**Point defects in crystals that contain selenium: maximum shift of a host atom, outward shift of the neighbours and density of states near the Fermi level**

For 13 point defects in crystals that contain selenium, the maximum shift of a host atom, outward shift of the neighbours and density of states near the Fermi level below were calculated with r2SCAN+rVV10 in VASP.

| crystal | crystal structure | defect | max. shift of a host atom (Å) | mean outward shift of neighbours (Å) | DOS within 0.4 eV of the Fermi level (states/eV per atom) |
|---|---|---|---|---|---|
| ZrMoTe2Se2 | Pm | Se vacancy (site 2 of 2), cell of 23 atoms | 0.41 | −0.10 | 0.500 |
| TaWSe4 | P-6m2 | W-on-Se antisite (next to 3 W), cell of 24 atoms | 0.22 | −0.20 | 0.497 |
| ZrTiSe2S2 | P-3m1 | Se vacancy, cell of 23 atoms | 0.02 | 0.01 | 0.486 |
| TaMoTe2Se2 | P3m1 | Se vacancy (next to 3 Mo), cell of 23 atoms | 0.10 | −0.02 | 0.471 |
| NbW2MoSe8 | Pmm2 | Se vacancy (next to 1 Mo and 2 W), cell of 23 atoms | 0.06 | −0.04 | 0.282 |
| NbWMo2Se8 | P-6m2 | Se vacancy (site 3 of 4), cell of 35 atoms | 0.09 | 0.02 | 0.268 |
| PtTeSe | P3m1 | Pt-on-Se antisite, cell of 27 atoms | 0.29 | −0.04 | 0.264 |
| ScGeSbSe4 | R3m | Se vacancy (next to 3 Sc), cell of 27 atoms | 0.29 | 0.01 | 0.264 |
| NbW3Se8 | Pmm2 | W vacancy (site 3 of 3), cell of 23 atoms | 0.16 | 0.05 | 0.243 |
| PtSnSe4 | P2/m | Pt vacancy, cell of 23 atoms | 0.64 | 0.06 | 0.243 |
| HfMoTeSe3 | P3m1 | Se-on-Hf antisite, cell of 24 atoms | 0.22 | 0.12 | 0.210 |
| TiMo3Te6Se2 | P3m1 | Se vacancy (next to 3 Ti), cell of 35 atoms | 2.15 | 0.85 | 0.157 |
| PtSeS | P3m1 | Se-on-Pt antisite (next to 6 S), cell of 36 atoms | 0.15 | 0.14 | 0.109 |

The Se vacancy in ZrMoTe2Se2 has the highest density of states near the Fermi level in the table, 0.500 states/eV per atom. The Se-on-Pt antisite in PtSeS has the lowest density of states near the Fermi level, 0.109 states/eV per atom. Where the density of states near the Fermi level is higher, the outward shift of the neighbours tends to be smaller. The Se vacancy in ZrTiSe2S2 and the Pt-on-Se antisite in PtTeSe go against it. Although the density of states near the Fermi level of the Se vacancy in ZrTiSe2S2 (0.486 states/eV per atom) is higher than that of the Pt-on-Se antisite in PtTeSe (0.264 states/eV per atom), its outward shift of the neighbours (0.01 Å) is larger than the −0.04 Å of the Pt-on-Se antisite in PtTeSe.